The table below lists the minimum direct gap, electron affinity and ionisation energy of 20 films that contain aluminium, calculated with r2SCAN+D3(BJ)-ATM in the unnamed code.

| crystal | crystal structure | film | minimum direct gap (eV) | electron affinity (eV) | ionisation energy (eV) |
|---|---|---|---|---|---|
| AlGaInP3(11-20) | P3m1 | 5.9 Å | 0.96 | 4.79 | 5.68 |
| AlInSbAs(11-20) | P3m1 | 6.6 Å | 1.39 | 4.28 | 5.33 |
| AlGaIn4As6(010) | Cm | 18.9 Å | 0.94 | 4.12 | 5.07 |
| Al3InBAs5(11-20) | R3m | 7.9 Å | 1.40 | 4.09 | 5.32 |
| AlGa4InN6(010) | Cm | 14.7 Å | 2.12 | 4.09 | 6.21 |
| Al2SiGeO7(010) | Cm | 7.8 Å | 3.74 | 4.03 | 7.69 |
| AlCuSe2(110) | I-42d | 10.0 Å | 1.73 | 4.00 | 5.48 |
| AlGa2As3(100) | Imm2 | 8.0 Å | 1.56 | 4.00 | 5.36 |
| ZnAlPS(11-20) | R3m | 13.4 Å | 2.37 | 3.90 | 6.07 |
| Al6As5P(10-10) | P31m | 12.1 Å | 2.04 | 3.72 | 5.73 |
| AlGa3As2P2(010) | Cm | 3.9 Å | 2.33 | 3.65 | 5.73 |
| AlGaCu2O4(11-20) | P-3m1 | 4.4 Å | 1.14 | 3.51 | 4.64 |
| ZnAlNO(100) | Pca2_1 | 13.7 Å | 2.25 | 3.48 | 5.66 |
| Al2GaInN4(100) | I-4 | 4.6 Å | 1.17 | 3.43 | 4.58 |
| YSc4AlN6(110) | – | 9 Å, Al at the surface | 0.68 | 3.42 | 4.10 |
| Sc3AlN4(11-20) | R-3m | 4.6 Å | 0.29 | 3.19 | 3.44 |
| LaAlO3(11-20) | R-3c | 10.7 Å | 4.27 | 2.20 | 6.46 |
| ScAlN2(110) | P4/mmm | 6.4 Å | 1.73 | 1.94 | 3.67 |
| Al2O3(100) | C2/m | 11.6 Å | 5.47 | 1.91 | 7.24 |
| K2NaAlF6(110) | Fm-3m | 11.5 Å | 6.43 | 1.45 | 7.88 |

Where ionisation energy is higher, minimum direct gap is usually larger too. One exception: AlGaInP3(11-20) has the higher ionisation energy (5.68 eV against 3.67 eV for ScAlN2(110)), yet its minimum direct gap (0.96 eV) is smaller than that of ScAlN2(110) (1.73 eV). Of all entries, K2NaAlF6(110) has the largest minimum direct gap at 6.43 eV, while Sc3AlN4(11-20) has the smallest at 0.29 eV. Mean minimum direct gap: 3.37 eV for the 5 crystals that contain oxygen, 1.81 eV for all others.